### Crystals that contain silicon: mean nearest-neighbour distance and density of states near the Fermi level

The table lists the mean nearest-neighbour distance and density of states near the Fermi level of 10 crystals that contain silicon, calculated with HSE12s in the unnamed code.

| crystal | structure | mean nearest-neighbour distance (Å) | DOS within 0.2 eV of the Fermi level (states/eV per atom) |
|---|---|---|---|
| LaZnSi | P6_3/mmc | 2.72 | 0.574 |
| TiNbSi4 | F222 | 2.53 | 0.209 |
| TiWSi4 | F222 | 2.49 | 0.194 |
| TiTaSi4 | F222 | 2.53 | 0.210 |
| BaZnSi | P6_3/mmc | 2.87 | 0.145 |
| NbW2Si6 | C222 | 2.54 | 0.199 |
| Ta3WSi2 | Fmm2 | 2.57 | 0.526 |
| V3WSi2 | Fmm2 | 2.46 | 0.413 |
| TiMoSi4 | F222 | 2.49 | 0.204 |
| Zr3WSi2 | Fmm2 | 2.68 | 0.514 |

Knowing the mean nearest-neighbour distance of a crystal in this table tells us little about its density of states near the Fermi level. The smallest mean nearest-neighbour distance belongs to V3WSi2 (2.46 Å), the largest mean nearest-neighbour distance to BaZnSi (2.87 Å).